# Elastic constant C33 and Young's modulus of crystals of space group P3m1, a worked exercise

We begin with a table of 12 crystals of space group P3m1, giving the elastic constant C33 and Young's modulus of each as calculated with PBEsol in the program VASP 6.6.1.

| crystal | C33 (GPa) | Young's modulus (GPa) |
|---|---|---|
| CdSnSb2 | 70 | 30.11 |
| Cd2HgTe2Se | 70 | 37.04 |
| ZnCd3Te2Se2 | 84 | 43.78 |
| Zn3CdTe2Se2 | 102 | 53.50 |
| Mg2Zn2TeS3 | 106 | 53.63 |
| MgZn3Se4 | 110 | 62.17 |
| CuSbS2 | 132 | 81.57 |
| Y2AlInN4 | 156 | 104.87 |
| TiAlCu | 245 | 122.68 |
| TaMoN2 | 532 | 151.06 |
| AlCoCu | 285 | 158.12 |
| TiMoN | 443 | 336.45 |

The elastic constant C33 and the Young's modulus broadly rise together: the crystals with a higher elastic constant C33 are, for the most part, those with a higher Young's modulus. This does not hold for every pair. Although the elastic constant C33 of TaMoN2 (532 GPa) is higher than that of AlCoCu (285 GPa), the Young's modulus of TaMoN2 is lower: 151.06 GPa against 158.12 GPa. Looking down the Young's modulus column, the values run from 30.11 GPa for CdSnSb2 up to 336.45 GPa for TiMoN.